The table lists the volume per atom, elastic constant C13 and elastic constant C11 of 9 crystals of space group R-3m, which we calculate with MACE-MPA-0+D3(BJ) in MACE.

| crystal | volume per atom (Å³) | C13 (GPa) | C11 (GPa) |
|---|---|---|---|
| La2GeBr2 | 34.02 | 6.9 | 53.6 |
| CsLaTe2 | 42.57 | 17.4 | 50.5 |
| Na3AgO2 | 19.62 | 24.1 | 51.3 |
| NaTlSe2 | 24.64 | 25.6 | 63.1 |
| LiInS2 | 18.10 | 32.8 | 143.6 |
| LiTaN2 | 12.50 | 36.2 | 332.6 |
| AlGaAu2O4 | 11.74 | 92.1 | 247.2 |
| TaAgN2 | 13.49 | 93.0 | 322.2 |
| Zn3CdO4 | 10.71 | 127.2 | 251.0 |

Sorting the rows by volume per atom shows that the elastic constant C13 mostly drops along the way, so a larger volume per atom tends to mean a lower elastic constant C13. CsLaTe2 and La2GeBr2 go against this tendency: CsLaTe2 has the larger volume per atom (42.57 Å³ against 34.02 Å³), yet its elastic constant C13 is higher, 17.4 GPa against 6.9 GPa. The mean volume per atom comes to 14.02 Å³ for the 3 crystals that contain oxygen and to 24.22 Å³ for the others.